We computed the gap between filled and empty levels and distance to the site's neighbours of 10 point defects in crystals that contain vanadium at the r2SCAN level in the unnamed plane-wave code, and the table gathers the values.

```
crystal  crystal structure                      defect  gap between filled and empty levels (eV)  mean distance to neighbours (Å)
Sr3V2O8               R-3m  Ta-doped, cell of 26 atoms                                     4.131                            1.836
CaV2O6                C2/m  Ta-doped, cell of 27 atoms                                     3.111                            1.931
BiVO4             I4_1/amd   S-doped, cell of 36 atoms                                     2.603                            2.114
LuVO4               I4_1/a                    12.5% Se                                     1.436                            2.269
Ca2VO3                C2/m  Cr-doped, cell of 48 atoms                                     1.088                            2.225
Ba3V2O8               R-3m                     3.12% P                                     0.953                            2.222
V2O5                  C2/c                        5% N                                     0.832                            1.855
LaVO4             I4_1/amd   W-doped, cell of 36 atoms                                     0.000                            1.776
YVO4                I4_1/a  Hf-doped, cell of 24 atoms                                     0.000                            1.966
VCoSi         half-Heusler  Fe-doped, cell of 48 atoms                                     0.000                            2.322
```

Fe-doped VCoSi has the largest distance to the site's neighbours in the table, at 2.322 Å, and W-doped LaVO4 has the smallest distance to the site's neighbours, at 1.776 Å. The distance to the site's neighbours and the gap between filled and empty levels vary largely independently of each other across the table. Ta-doped Sr3V2O8 and V2O5 with 5% N have almost the same distance to the site's neighbours (1.836 Å and 1.855 Å) but a clearly different gap between filled and empty levels: 4.131 eV against 0.832 eV.